# The maximum atomic spin moments of crystals that contain aluminium

Using PBEsol in VASP 6.6.1, we calculated the maximum atomic spin moments of 10 crystals that contain aluminium, and the results are collected in the table below. Each structure had first been relaxed with PBE, a separate method from that used for the calculations themselves. Mean atomic masses come straight from the formulae rather than from the calculations.

| crystal | structure | max. spin moment of an atom (μB) | mean atomic mass (u) |
|---|---|---|---|
| Mn3Al2Co6Sb | P-3m1 | 3.025 | 57.8 |
| La2AlFeO6 | P4/mmm | 2.101 | 45.7 |
| MnCrAlSb | P2_1 | 2.084 | 63.9 |
| V2AlO4 | I4_1/amd | 1.911 | 27.6 |
| VAl3O6 | R3 | 1.825 | 22.8 |
| MnAl9CdMo | P-6m2 | 1.249 | 42.2 |
| TiAl2Ir | I4/mmm | 0.929 | 73.5 |
| CrAl8W | C2/m | 0.869 | 45.2 |
| Al2CuO4 | spinel | 0.636 | 25.9 |
| Al3CdNi12 | P4/mmm | 0.334 | 56.1 |

In this table, the maximum atomic spin moment does not rise or fall in any consistent way with the mean atomic mass. La2AlFeO6 (45.7 u) and CrAl8W (45.2 u) are a near match in mean atomic mass. In maximum atomic spin moment, however, they stand well apart, at 2.101 μB and 0.869 μB.